A table of crystals that contain aluminium with their Poisson's ratio, maximum zone-centre phonon frequency without LO shift, shear modulus and elastic constant C12

We list below the Poisson's ratio, maximum zone-centre phonon frequency without LO shift, shear modulus and elastic constant C12 of 6 crystals that contain aluminium. None of these numbers is measured: all come from PET-OMat-S calculations run in UPET. Whether all of these crystals can be made is not something these calculations reveal. Some exist only on paper.

| crystal | structure | Poisson's ratio | max. phonon at Γ, no LO shift (cm⁻¹) | shear modulus (GPa) | C12 (GPa) |
|---|---|---|---|---|---|
| Y2ScAlN4 | R-3m | 0.2618 | 623.51 | 98 | 121.31 |
| Al2In4P3N3 | P3m1 | 0.3426 | 703.63 | 30 | 62.97 |
| TiAlNiCu | P4mm | 0.3943 | 292.00 | 31 | 134.49 |
| La3Al2FeO9 | P4/mmm | 0.2052 | 713.68 | 114 | 92.19 |
| Al2Cu3Ag | P3m1 | 0.4191 | 303.00 | 19 | 97.08 |
| Al4PN3 | P3m1 | 0.2639 | 739.64 | 80 | 77.36 |

Crystals with a higher elastic constant C12 mostly have a lower maximum zone-centre phonon frequency without LO shift. Y2ScAlN4 and Al2Cu3Ag go against this. Although Y2ScAlN4 has the higher elastic constant C12 of the two (121.31 GPa and 97.08 GPa), its maximum zone-centre phonon frequency without LO shift of 623.51 cm⁻¹ is higher than the 303.00 cm⁻¹ of Al2Cu3Ag.